### Crystals of three elements: density, volume per atom and formation energy

This memo covers 8 crystals of three elements. Their density, volume per atom and formation energy were calculated with VASP using r2SCAN, and the results are tabulated below.

| crystal | density (g/cm³) | volume per atom (Å³) | formation energy (eV/atom) |
|---|---|---|---|
| YHf2Nb (Pmm2) | 9.682 | 23.102 | 0.2081 |
| TiAlN2 (P4/nmm) | 4.777 | 8.938 | −1.6860 |
| SnSiO4 (P-3m1) | 2.674 | 21.819 | −2.0202 |
| MnPd2Sn (Heusler) | 9.812 | 16.352 | −0.5382 |
| Hg4Se3S (P3m1) | 7.715 | 28.822 | −0.2200 |
| Zn3Cd3As4 (P-42m) | 6.022 | 22.970 | −0.0128 |
| Na4CuO3 (Cc) | 2.998 | 14.088 | −1.2750 |
| Pd6SiGe2 (P-6) | 10.090 | 14.846 | −0.5770 |

At the top of the range for volume per atom is Hg4Se3S, with 28.822 Å³. At the bottom is TiAlN2, with 8.938 Å³. On the whole, crystals with a higher formation energy also have a larger volume per atom. This does not hold for every pair. Na4CuO3 has the higher formation energy (−1.2750 eV/atom against −2.0202 eV/atom for SnSiO4), yet its volume per atom is smaller: 14.088 Å³ against 21.819 Å³.